For 6 crystals that contain bismuth, the elastic constant C13, elastic constant C12, Young's modulus and mean nearest-neighbour distance were calculated in VASP at the PBEsol level and are listed in the table.

```
crystal   structure  C13 (GPa)  C12 (GPa)  Young's modulus (GPa)  mean nearest-neighbour distance (Å)
LiBiSe2        R-3m      24.80       27.1                  62.35                               2.8293
Bi2TeO2      I4/mmm      49.78       75.2                  99.90                               2.5494
LuBi2IO4     P4/mmm      36.66       87.7                 109.68                               2.4145
MgBi2O6     P-42_1m      88.93      112.0                 137.37                               2.0741
GaBiTeO6       P312      95.61      125.5                 168.58                               1.9975
Al3BiO6          R3      94.39      145.2                 247.48                               1.9258
```

Across the table the mean nearest-neighbour distance ranges from 1.9258 Å for Al3BiO6 to 2.8293 Å for LiBiSe2. Sorted by mean nearest-neighbour distance, the crystals stand in exactly the reverse order of the one by elastic constant C12.